# Calculated ionisation energy, minimum direct gap, mean nearest-neighbour distance and surface energy of films with (10-10) faces

Below are calculated ionisation energy, minimum direct gap, mean nearest-neighbour distance and surface energy for 11 films with (10-10) faces. The values come from LDA calculations run in CP2K.

```
crystal,crystal structure,film,ionisation energy (eV),minimum direct gap (eV),mean nearest-neighbour distance (Å),surface energy (J/m²)
Si5SnC6(10-10),P31m,14.3 Å,5.944,2.122,1.851,2.8
AlN(10-10),wurtzite,16.2 Å,5.868,3.098,1.837,2.5
InN(10-10),wurtzite,9.1 Å,5.470,0.345,2.084,1.5
AlGaCu2O4(10-10),P-3m1,5.0 Å,5.304,1.711,1.838,1.0
AlP(10-10),wurtzite,13.4 Å,5.795,1.878,2.314,1.0
CdCN2(10-10),R-3m,6.1 Å,5.515,0.558,1.446,0.9
CdS(10-10),NiAs type,9.9 Å,5.869,0.629,2.659,0.7
ZnS(10-10),wurtzite,9.8 Å,5.942,2.259,2.246,0.6
Pb4SeS3(10-10),R-3m,3.6 Å,4.755,0.713,2.622,0.6
ZnSe(10-10),wurtzite,13.8 Å,5.641,1.579,2.384,0.5
Cs2ZrF6(10-10),P-3m1,16.1 Å,7.511,6.834,2.207,0.3
```

Cs2ZrF6(10-10) marks the upper end of the minimum direct gap range with 6.834 eV, and InN(10-10) the lower end with 0.345 eV. The ionisation energy follows the minimum direct gap in most cases: a larger minimum direct gap, a higher ionisation energy. AlGaCu2O4(10-10) has a larger minimum direct gap than CdS(10-10), 1.711 eV against 0.629 eV, but a lower ionisation energy, 5.304 eV against 5.869 eV. This runs against the trend.